Here are 15 crystals that contain yttrium with their volume per atom, bulk modulus and shear modulus. None of these numbers were measured. They come from PBE calculations run in VASP 6.6.1. Unlike the other values, the mean atomic mass is fixed by the formula alone.

```
crystal	mean atomic mass (u)	volume per atom (Å³)	bulk modulus (GPa)	shear modulus (GPa)
YH2Cl (P6/mmm)	31.6	16.94	56.0	24
YSc2AlN4 (Cmmm)	32.7	11.57	191.0	123
YAlO3 (cubic perovskite)	32.8	10.24	201.4	138
YSc5N6 (C2/m)	33.1	12.09	188.1	144
YScN2 (C2/m)	40.5	13.18	171.6	130
YGaO3 (R3c)	41.3	11.77	129.3	63
YSc2InN4 (I4/mmm)	43.7	12.80	174.8	113
Y2MgS4 (P-6m2)	47.2	28.31	53.5	8
YSc2In2N5 (C2/m)	47.8	12.79	169.6	100
YAlIn2N4 (Cmmm)	50.2	12.29	171.9	90
YScIn2N4 (C2/m)	52.4	13.09	165.1	87
Y4TeSeO4 (Cmmm)	62.6	18.68	81.3	34
YZn (CsCl type)	77.1	22.93	60.2	33
YSe (rock salt)	83.9	24.01	78.8	30
YTe (WC type)	108.3	29.60	59.9	35
```

- Crystals with a higher shear modulus mostly have a higher bulk modulus as well. The rule is not strict, though.
- Not every crystal fits. YScN2 has a higher shear modulus than YSc2InN4, 130 GPa against 113 GPa. Yet its bulk modulus is lower, 171.6 GPa against 174.8 GPa.
- Likewise, compare YTe with YSe. The shear modulus is 35 GPa for YTe and 30 GPa for YSe. The bulk modulus is 59.9 GPa for YTe and 78.8 GPa for YSe. Here the crystal with the higher shear modulus has the bulk modulus that is lower.
- The 7 crystals that contain nitrogen have a mean bulk modulus of 176.0 GPa. The others average 90.0 GPa.